Films with (110) faces: density of states near the Fermi level and work function

The values of density of states near the Fermi level and work function shown here for 11 films with (110) faces were obtained from calculations with LDA, run in CP2K 2026.2. The geometries of the crystals come from an earlier relaxation with PBEsol.

```
crystal            crystal structure                    film  DOS within 0.2 eV of the Fermi level (states/eV per atom)  work function (eV)
TiAl(110)                       Pmmm                   4.7 Å                                                       1.31               4.248
Ti2HgSn(110)                    Pmmm                   4.8 Å                                                       1.28               4.552
MgCr4Al(110)                       –  8 Å, Mg at the surface                                                       1.16               4.219
GaFe3(110)                     Fm-3m                   4.0 Å                                                       1.02               4.670
Al3CoNi2(110)                 P4/mmm                   6.0 Å                                                       0.62               4.861
TiVSi2Ge2(110)                  F222                   6.2 Å                                                       0.62               4.785
La5Al3Ge5Sn2(110)                  –  8 Å, Sn at the surface                                                       0.45               3.838
MgIn(110)                     P4/mmm                  13.7 Å                                                       0.44               4.188
Zn2FeO3(110)                       –  9 Å, Fe at the surface                                                       0.43               4.030
Zr2CN(110)                    P4/mmm                   4.6 Å                                                       0.35               2.914
ZrN(110)                   rock salt                   9.6 Å                                                       0.35               3.119
```

The work function ranges from 2.914 eV for Zr2CN(110) to 4.861 eV for Al3CoNi2(110). There is a general tendency for a higher density of states near the Fermi level to go with a larger work function. The tendency does not hold for TiAl(110) and Al3CoNi2(110). Although the density of states near the Fermi level of TiAl(110) is higher (1.31 states/eV per atom compared with 0.62 states/eV per atom), its work function of 4.248 eV is smaller than the 4.861 eV of Al3CoNi2(110). Averaged over the 3 crystals that contain titanium, the work function is 4.528 eV, while the remaining crystals average 3.980 eV.